# Density of states near the Fermi level and mean nearest-neighbour distance of films with (110) faces that contain silicon

The density of states near the Fermi level and mean nearest-neighbour distance of 7 films with (110) faces that contain silicon follow. They were calculated with VASP, using PBE.

```
crystal          crystal structure                    film  DOS within 0.2 eV of the Fermi level (states/eV per atom)  mean nearest-neighbour distance (Å)
PdPtSi(110)           half-Heusler                  10.1 Å                                                       0.40                               2.4458
La2CuSi(110)                P4/mmm                   5.1 Å                                                       1.03                               2.9234
InNi4HgSi2(110)                  –  8 Å, In at the surface                                                       0.62                               2.4399
Ni2SiGe(110)                  Pmm2                   9.1 Å                                                       0.29                               2.3470
AlRu2Si(110)                     –  8 Å, Si at the surface                                                       0.66                               2.5248
AlW2Si3(110)                  P4mm                   4.6 Å                                                       0.57                               2.5613
NiSi(110)                     Pnma                   8.4 Å                                                       0.34                               2.2353
```

The mean nearest-neighbour distance ranges from 2.2353 Å for NiSi(110) to 2.9234 Å for La2CuSi(110). There is a positive tendency. Where the density of states near the Fermi level is higher, the mean nearest-neighbour distance is mostly larger too. Compare InNi4HgSi2(110) and PdPtSi(110). The density of states near the Fermi level of InNi4HgSi2(110) is higher: 0.62 states/eV per atom against 0.40 states/eV per atom. But its mean nearest-neighbour distance is smaller: 2.4399 Å against 2.4458 Å.